Using VASP with PBE, the net spin moment per atom outside the frozen 4f shells and volume per atom were calculated for 9 crystals of four elements, and the results are collected in the table below. Unlike the other columns, the mean atomic mass was not calculated in the runs but simply worked out from the formula.

| crystal | net moment per atom, without frozen 4f (μB) | volume per atom (Å³) | mean atomic mass (u) |
|---|---|---|---|
| HoGa4In4Ni4 (I4/mmm) | 0.00 | 17.10 | 87.53 |
| Ho2Hf3CrSb3 (P6_3/mcm) | 0.00 | 22.21 | 142.51 |
| TbMn2Al8Cu2 (C2/m) | 0.00 | 15.27 | 47.06 |
| Pr2Cr3Fe12Sn2 (R-3m) | 1.05 | 14.89 | 70.81 |
| Ho4Mn3Bi6Sb2 (P-4m2) | 0.26 | 26.46 | 154.80 |
| Er4Mn3Ga8Ge8 (P4/mmm) | 0.03 | 17.79 | 85.77 |
| Pr2In12Fe7Hg4 (Cmmm) | 0.08 | 21.94 | 114.12 |
| LiDy3Cr2Co (Cmcm) | 0.99 | 21.56 | 93.91 |
| Nd2MnFe3Si4 (P-4m2) | 0.24 | 15.97 | 62.33 |

The mean atomic mass and the volume per atom seem to follow each other: in most cases, a crystal with a higher mean atomic mass also has a larger volume per atom. HoGa4In4Ni4 and Er4Mn3Ga8Ge8 go against this tendency. HoGa4In4Ni4 has the higher mean atomic mass of the two (87.53 u against 85.77 u), but its volume per atom (17.10 Å³) is smaller than that of Er4Mn3Ga8Ge8 (17.79 Å³).

The volume per atom ranges from 14.89 Å³ for Pr2Cr3Fe12Sn2 up to 26.46 Å³ for Ho4Mn3Bi6Sb2. Taking only the 3 crystals that contain holmium, the mean volume per atom comes out as 21.92 Å³, compared with 17.90 Å³ for the remaining ones.